Take 6 point defects in crystals that contain oxygen. Their density of states near the Fermi level and outward shift of the neighbours were worked out with PBE+D3(BJ) in VASP, and that is what the table shows.

| crystal | crystal structure | defect | DOS within 0.4 eV of the Fermi level (states/eV per atom) | mean outward shift of neighbours (Å) |
|---|---|---|---|---|
| Sr2CuBr2O2 | I4/mmm | Cu vacancy, cell of 34 atoms | 0.17 | 0.191 |
| CuSn3O4 | P4mm | Cu vacancy, cell of 31 atoms | 0.23 | 0.053 |
| CuSnO2 | P4mm | Sn-on-Cu antisite, cell of 32 atoms | 0.34 | 0.003 |
| SnO | P4/nmm | O vacancy, +0.5% biaxial strain in the (001) plane, cell of 31 atoms | 0.05 | −0.040 |
| Nb2PdS3O3 | Cm | O vacancy (site 2 of 3), cell of 26 atoms | 0.16 | −0.020 |
| PtIrO4 | P-3m1 | O vacancy (next to 3 Pt), cell of 23 atoms | 0.42 | −0.072 |

- Of all the crystals here, the outward shift of the neighbours is largest for the Cu vacancy in Sr2CuBr2O2 (0.191 Å) and smallest for the O vacancy in PtIrO4 (−0.072 Å).
- Sorting by outward shift of the neighbours leaves the densities of states near the Fermi level scattered, so for this set there is no clear link between them.
- The mean outward shift of the neighbours is 0.082 Å for the 3 crystals that contain copper and −0.044 Å for all the rest.